### Crystals of space group P4/mmm: computed elastic constant C12 and mean nearest-neighbour distance

The elastic constant C12 and mean nearest-neighbour distance of 20 crystals of space group P4/mmm, calculated at the PET-OMat-S level with UPET, are listed in the table.

```
crystal      C12 (GPa)  mean nearest-neighbour distance (Å)
Ce2AlFeO6        45.40                                2.056
Ca3FeCu2O6      115.10                                2.089
CsYV2O6         128.76                                2.104
Sr2FeOsO6       100.22                                2.131
HfVCN           164.71                                2.154
CoCu3            19.34                                2.507
Cr2CoPd          25.20                                2.509
NiCu2Ru         160.27                                2.544
Co2NiIrGe4       91.58                                2.566
Ni6PdPt         159.60                                2.572
TaNb3Co12       158.75                                2.574
Na2CaIN          15.37                                2.629
AlRh2Ir         122.41                                2.647
Ti2NbAl12Mo      94.04                                2.708
NaLaSn2S6        55.13                                2.718
InFePd6         123.23                                2.748
Ta2WMo3         163.45                                2.769
TiTa2Mo3        150.66                                2.776
AlTlSeS          46.17                                2.799
TaNbPt6         220.39                                2.818
```

The highest elastic constant C12 is found for TaNbPt6 (220.39 GPa), the lowest for Na2CaIN (15.37 GPa). The mean nearest-neighbour distance and the elastic constant C12 of the listed crystals do not appear to be correlated in any clear way. When the crystals are divided according to whether they contain tantalum, mean elastic constants C12 of 173.31 GPa (for the 4 that do) and 91.66 GPa (for the others) are obtained.